This section collects the outward shift of the neighbours, gap between filled and empty levels and maximum shift of a host atom of 10 point defects in crystals that contain nitrogen. Every value was obtained from r2SCAN calculations carried out in the unnamed code.

```
crystal       crystal structure                                             defect  mean outward shift of neighbours (Å)  gap between filled and empty levels (eV)  max. shift of a host atom (Å)
ZrSi2Ge2SnN8                 Pm  Si-on-Ge antisite (site 2 of 2), cell of 28 atoms                                  -0.1                                       2.4                          0.102
Al2GaInN4                 P-42m                Ga-on-In antisite, cell of 32 atoms                                  -0.1                                       2.4                          0.147
ScAl2InN4                  P3m1  Sc-on-Al antisite (site 2 of 2), cell of 32 atoms                                   0.1                                       2.0                          0.136
YScInN3                    P3m1                 Y-on-In antisite, cell of 24 atoms                                   0.0                                       1.4                          0.039
ScGaN2                    P-4m2                       Ga vacancy, cell of 31 atoms                                   0.4                                       0.5                          0.376
Al4GaInN6                    Cm         Al vacancy (site 3 of 4), cell of 23 atoms                                   0.2                                       0.3                          0.228
GaB2As2N                   P3m1          B vacancy (next to 1 N), cell of 53 atoms                                   0.2                                       0.0                          0.242
Mg3BN3                   P4/mmm         Mg vacancy (5-fold site), cell of 55 atoms                                   0.2                                       0.0                          0.175
Sc4AlInN6                  C2/m          N vacancy (site 1 of 2), cell of 47 atoms                                   0.1                                       0.0                          0.245
ScAlIn3N5                   R3m          N vacancy (site 2 of 5), cell of 29 atoms                                  -0.1                                       0.0                          0.128
```

Among all entries, the largest maximum shift of a host atom is found for the Ga vacancy in ScGaN2 and the smallest maximum shift of a host atom for the Y-on-In antisite in YScInN3, with values of 0.376 Å and 0.039 Å respectively. On the whole, the maximum shift of a host atom follows the outward shift of the neighbours, with crystals of larger outward shift of the neighbours mostly showing a larger maximum shift of a host atom.

The trend does not hold for every pair. For the Mg vacancy in Mg3BN3 the outward shift of the neighbours is 0.2 Å, larger than the 0.1 Å of the N vacancy in Sc4AlInN6, but the maximum shift of a host atom of the Mg vacancy in Mg3BN3 is 0.175 Å, which is smaller than the 0.245 Å found for the N vacancy in Sc4AlInN6. For the 4 crystals that contain gallium, the maximum shift of a host atom averages 0.248 Å. The remaining entries average 0.138 Å.